**Computed lattice parameter a and minimum direct gap for a set of crystals of space group Pmm2 that contain sulfur**

For 9 crystals of space group Pmm2 that contain sulfur, the lattice parameter a and minimum direct gap were calculated with PBEsol in the unnamed plane-wave code. The results follow. Some of these crystals exist only on paper. Calculations of this kind do not show which of them can be made.

```
crystal    a (Å)  minimum direct gap (eV)
Zr4SO7     3.487                    1.730
Zn3CdS4    3.852                    1.673
Zr2ZnPbS6  4.138                    1.664
CdPbSeS    4.302                    1.256
MgZr2PbS6  4.325                    1.659
Sr2NbInS6  4.575                    1.111
CaZr2PbS6  4.889                    0.774
SrZr2PbS6  4.918                    0.674
Zr2CdPbS6  4.975                    0.662
```

A larger minimum direct gap generally goes with a smaller lattice parameter a. The trend does not hold for MgZr2PbS6 against CdPbSeS. Although MgZr2PbS6 has a larger minimum direct gap, 1.659 eV compared with 1.256 eV, its lattice parameter a of 4.325 Å is larger than the 4.302 Å of CdPbSeS.